### Crystals of four elements: volume per atom and maximum atomic spin moment

Calculated data: volume per atom and maximum atomic spin moment of 7 crystals of four elements. Method: PBEsol. Program: the unnamed code. The mean atomic mass is given for reference. It follows directly from the formula.

```
crystal     structure  volume per atom (Å³)  max. spin moment of an atom (μB)  mean atomic mass (u)
HfTi2VO8         Pmm2                  9.85                             0.799                  37.8
Zr2VMo2N5         R3m                 10.40                             0.478                  49.5
Ti2VWO8            Pm                 10.43                             1.186                  38.2
La2TiFeO6       Fm-3m                 11.87                             3.356                  47.8
LaYV2O6         P-3m1                 12.96                             1.279                  42.6
EuAlPtGe2        Imm2                 19.37                             6.666                 103.9
Sm2AgAuSb4      P-4m2                 24.17                             5.526                 136.6
```

A larger maximum atomic spin moment mostly goes with a larger volume per atom in this table. Compare HfTi2VO8 with Zr2VMo2N5. HfTi2VO8 has the larger maximum atomic spin moment (0.799 μB against 0.478 μB), but its volume per atom is smaller (9.85 Å³ against 10.40 Å³). The 4 crystals that contain vanadium have a mean volume per atom of 10.91 Å³. The others have a mean volume per atom of 18.47 Å³.